Each row of the table is one of 13 crystals of space group Cmc2_1. The columns give the effective hole mass and mean nearest-neighbour distance. All entries were obtained with r2SCAN in VASP.

```
crystal,hole mass (mₑ),mean nearest-neighbour distance (Å)
B3P2N,0.3,1.776
Li2SnO3,1.4,1.937
B3AsP2,0.3,1.972
Si3GeC2,0.6,1.990
MgCd3O4,0.6,2.078
Zn3Te2S,0.4,2.447
Zn2CdSe3,0.3,2.487
Mg3Se2S,0.7,2.491
Pb3IF5,1.6,2.491
MgZnCdTeSe2,0.4,2.559
Cd3TeSe2,0.3,2.688
HfGeTe4,0.4,2.736
Cs2Se3,2.5,2.868
```

The mean nearest-neighbour distance ranges from 1.776 Å for B3P2N to 2.868 Å for Cs2Se3. Sorting the crystals by effective hole mass does not put them in any clear order of mean nearest-neighbour distance.